In this example we consider 10 point defects in crystals that contain tantalum. For each of them the change in volume per atom and substitution energy were calculated at the PET-OMat-S level using UPET, and the results are collected in the following table.

```
crystal    crystal structure                      defect  change in volume (%)  substitution energy (eV)
TaNbC2                P4/mmm  Pb-doped, cell of 32 atoms                 2.630                      7.69
Ta2Nb3C5                R-3m  Bi-doped, cell of 40 atoms                 2.568                      7.59
ZrTaNb2N4               P3m1  Sb-doped, cell of 32 atoms                 2.090                      5.71
TiTa3C4               P4/mmm  Zr-doped, cell of 32 atoms                 1.334                      0.19
Ta2AlC              P6_3/mmc  Cd-doped, cell of 32 atoms                 1.099                      1.10
TaNb2P3                P-6m2  Hf-doped, cell of 24 atoms                 0.893                     -0.38
TiTa2WSi4               Pmm2  Sc-doped, cell of 32 atoms                 0.202                     -0.17
HfTaNbC3               P-3m1  Sc-doped, cell of 36 atoms                -0.049                      0.67
Ta2NbN3                   P3   W-doped, cell of 36 atoms                -0.342                      1.12
TaB2                  P6/mmm   V-doped, cell of 24 atoms                -1.418                     -0.24
```

The table suggests a connection between substitution energy and change in volume per atom. Crystals with a higher substitution energy usually show a larger change in volume per atom as well. Not every crystal fits this picture. For W-doped Ta2NbN3 the substitution energy is 1.12 eV, which is higher than the 0.19 eV of Zr-doped TiTa3C4, but for Zr-doped TiTa3C4 the change in volume per atom is 1.334 %, and that of W-doped Ta2NbN3, -0.342 %, is smaller. A further exception concerns Sc-doped HfTaNbC3 and Hf-doped TaNb2P3: Sc-doped HfTaNbC3 has the higher substitution energy (0.67 eV against -0.38 eV), yet its change in volume per atom is smaller than that of Hf-doped TaNb2P3 (-0.049 % against 0.893 %). Of the crystals in the table, 6 contain niobium. Their mean substitution energy is 3.73 eV, whereas the remaining crystals have a mean of 0.22 eV. Among these crystals, the substitution energy is highest for Pb-doped TaNbC2 and lowest for Hf-doped TaNb2P3, with values of 7.69 eV and -0.38 eV respectively. In what follows, the defects carry no charge. Their energies assume that atoms are exchanged with the pure elements.